## Table of band gap and lattice parameter c for crystals with the wurtzite structure

This table lists band gap and lattice parameter c for 8 crystals with the wurtzite structure. All values were calculated with TPSS in VASP.

| crystal | band gap (eV) | c (Å) |
|---|---|---|
| AlSb | 1.1 | 7.2035 |
| GeSn | 0.0 | 7.0942 |
| CuO | 0.0 | 5.4256 |
| GeC | 2.4 | 5.2970 |
| SiC | 2.2 | 5.0576 |
| MgO | 3.5 | 5.0358 |
| BeO | 7.5 | 4.3969 |
| BN | 5.2 | 4.2249 |

Crystals with a larger band gap mostly have a smaller lattice parameter c. Compare AlSb with CuO. The band gap of AlSb, 1.1 eV, is larger than the 0.0 eV of CuO. The lattice parameter c of AlSb, 7.2035 Å, is larger than the 5.4256 Å of CuO. This goes against the tendency.